Table of maximum shift of a host atom, defect formation energy and outward shift of the neighbours for nickel vacancies

The table lists maximum shift of a host atom, defect formation energy and outward shift of the neighbours for 10 nickel vacancies. All values were calculated with PBE in VASP.

| crystal | crystal structure | defect | max. shift of a host atom (Å) | defect formation energy (eV) | mean outward shift of neighbours (Å) |
|---|---|---|---|---|---|
| CaNi2Si2 | I4/mmm | Ni vacancy, cell of 24 atoms | 0.14 | 1.7 | -0.1 |
| TiNiSn | half-Heusler | Ni vacancy, cell of 23 atoms | 0.08 | 2.2 | 0.0 |
| NiS | NiAs type | Ni vacancy, cell of 35 atoms | 0.19 | -0.5 | 0.0 |
| InNi6As | P4/mmm | Ni vacancy (next to 4 As and 8 Ni), cell of 31 atoms | 0.05 | 0.6 | 0.0 |
| NiAs2 | Pa-3 | Ni vacancy, cell of 23 atoms | 0.08 | 2.0 | 0.0 |
| ZnNi | P4/mmm | Ni vacancy, cell of 31 atoms | 0.06 | 1.0 | 0.0 |
| TiAl3Ni2 | P-3m1 | Ni vacancy, cell of 23 atoms | 0.04 | 1.5 | 0.0 |
| InNi3 | Cu3Au type | Ni vacancy, cell of 31 atoms | 0.13 | 0.9 | 0.0 |
| FeNiN | P4/mmm | Ni vacancy, cell of 23 atoms | 0.08 | 0.9 | 0.0 |
| CdNiO2 | R-3m | Ni vacancy, cell of 31 atoms | 0.18 | 1.5 | 0.2 |

The defect formation energy ranges from -0.5 eV for the Ni vacancy in NiS to 2.2 eV for the Ni vacancy in TiNiSn. The outward shift of the neighbours does not follow the defect formation energy in any clear way here.

Defect energies are given for atoms exchanged with the pure elements. The defects carry no charge.